### Volume per atom and formation energy of crystals of three elements

Using r2SCAN in GPAW 26.7.0, we computed the volume per atom and formation energy of 12 crystals of three elements. The table summarizes what came out.

```
crystal	structure	volume per atom (Å³)	formation energy (eV/atom)
ZnHgP	half-Heusler	20.68	0.301
Al2SbP	P4/mmm	19.99	-0.009
Ag2BrCl	P3m1	28.71	-0.543
NbV2B6	R-3m	8.35	-0.720
HfNi2Sn	Heusler	15.11	-0.480
Ta2SiGe	Pmmm	16.18	-0.133
SiPb2C	P-4m2	24.06	1.014
LiAl2Rh	Heusler	13.57	-0.737
NaAuCl2	P4/mmm	21.67	-1.015
In4SbP3	Amm2	27.83	-0.304
NiRuSi2	P2_1	12.08	-0.572
Si2Ge5C5	Pm	13.23	0.473
```

The volume per atom and the formation energy of these crystals do not follow each other in any clear way. The formation energy spans a range from -1.015 eV/atom for NaAuCl2 up to 1.014 eV/atom for SiPb2C. The mean formation energy is 0.196 eV/atom among the 4 crystals that contain silicon and -0.438 eV/atom among those that do not.